Here 15 crystals of space group Fm-3m are listed with density and mean nearest-neighbour distance. These values were calculated in UPET 0.3.1 with PET-MAD-S 1.6. Mean atomic masses come from the chemical formula alone.

| crystal | density (g/cm³) | mean nearest-neighbour distance (Å) | mean atomic mass (u) |
|---|---|---|---|
| Rb2MgZnH6 | 3.438 | 2.13 | 26.7 |
| Rb2PdF6 | 4.192 | 2.16 | 43.5 |
| KInAg2F6 | 4.575 | 2.31 | 48.4 |
| Cs2ScInF6 | 4.420 | 2.34 | 54.0 |
| Ti6Ni16Ge7 | 7.982 | 2.39 | 59.8 |
| RbK2BiF6 | 3.555 | 2.51 | 48.7 |
| Zr6Al16Co7 | 5.378 | 2.53 | 48.0 |
| Na2TiCl6 | 2.308 | 2.57 | 34.1 |
| Na6I3N | 2.914 | 2.66 | 53.3 |
| Au3Pd | 16.871 | 2.81 | 174.3 |
| Cs2InAgBr6 | 4.763 | 2.96 | 96.8 |
| K2PtI6 | 4.845 | 2.98 | 115.0 |
| Rb2PtI6 | 5.139 | 2.99 | 125.3 |
| Cs2PtI6 | 5.321 | 3.01 | 135.8 |
| Cs2AgSbBr6 | 4.581 | 3.04 | 97.5 |

A larger mean nearest-neighbour distance mostly goes with a higher mean atomic mass. This is a tendency, not a strict rule. Compare Na2TiCl6 with Cs2ScInF6. The mean nearest-neighbour distance of Na2TiCl6 is larger: 2.57 Å against 2.34 Å. The mean atomic mass of Na2TiCl6 is lower: 34.1 u against 54.0 u. At 3.04 Å, Cs2AgSbBr6 has the largest mean nearest-neighbour distance in the table. At the other end stands Rb2MgZnH6, with 2.13 Å. The mean nearest-neighbour distance rises steadily along K2PtI6 2.98 Å, Rb2PtI6 2.99 Å, Cs2PtI6 3.01 Å. In this series one element moves down its group.